Results for crystals that contain oxygen (minimum direct gap and volume per atom)

I calculated the minimum direct gap and volume per atom of 6 crystals that contain oxygen with PBE+D3(BJ), using the unnamed plane-wave code, and the values are collected in the table below.

| crystal | structure | minimum direct gap (eV) | volume per atom (Å³) |
|---|---|---|---|
| SiO2 | CdI2 type | 6.4 | 9.58 |
| HfO2 | CdI2 type | 4.9 | 14.15 |
| Ba2HfO4 | I4/mmm | 3.7 | 16.70 |
| CeO2 | CdI2 type | 2.4 | 16.94 |
| Rb2O | P-3m1 | 0.9 | 29.69 |
| Cs2O | P-3m1 | 1.5 | 34.23 |

There is a loose tendency for crystals with a larger minimum direct gap to have a smaller volume per atom. An exception I noticed is Cs2O: its minimum direct gap of 1.5 eV is above the 0.9 eV of Rb2O, but its volume per atom, 34.23 Å³, is larger than the 29.69 Å³ I get for Rb2O.